**Computed band gap, volume per atom and effective hole mass for a set of crystals of space group I-4**

We calculate the band gap, volume per atom and effective hole mass of 8 crystals of space group I-4 with LDA, using CP2K 2026.2, and collect the results in the table below. Unlike the other columns, the mean atomic mass comes from the chemical formula, not from a calculation.

| crystal | band gap (eV) | volume per atom (Å³) | mean atomic mass (u) | hole mass (mₑ) |
|---|---|---|---|---|
| Si4PbC5 | 1.82 | 11.162 | 38 | 0.511 |
| Si4SnC5 | 1.60 | 10.947 | 29 | 0.503 |
| Si4GeC5 | 1.48 | 10.338 | 25 | 0.492 |
| Mg2SiGeAs4 | 1.18 | 23.444 | 56 | 0.198 |
| Si9C | 0.71 | 17.136 | 26 | 0.362 |
| Ga4SbAsP2 | 0.70 | 22.130 | 67 | 0.121 |
| Zn2GePbP4 | 0.55 | 20.819 | 67 | 0.130 |
| Si9Ge | 0.51 | 19.762 | 33 | 0.215 |

The band gap ranges from 0.51 eV for Si9Ge up to 1.82 eV for Si4PbC5. Sort the table by effective hole mass, and the band gap mostly increases along with it. The tendency breaks for Si9Ge and Ga4SbAsP2. With 0.215 mₑ against 0.121 mₑ, the effective hole mass of Si9Ge is larger, yet its band gap (0.51 eV) is smaller than that of Ga4SbAsP2 (0.70 eV). The mean band gap is 1.40 eV for the 4 crystals that contain carbon and 0.73 eV for the rest. Only one element changes in Si4GeC5 1.48 eV, Si4SnC5 1.60 eV, Si4PbC5 1.82 eV, moving down its group, and each step raises the band gap. Measured band gaps are usually larger than those that LDA gives.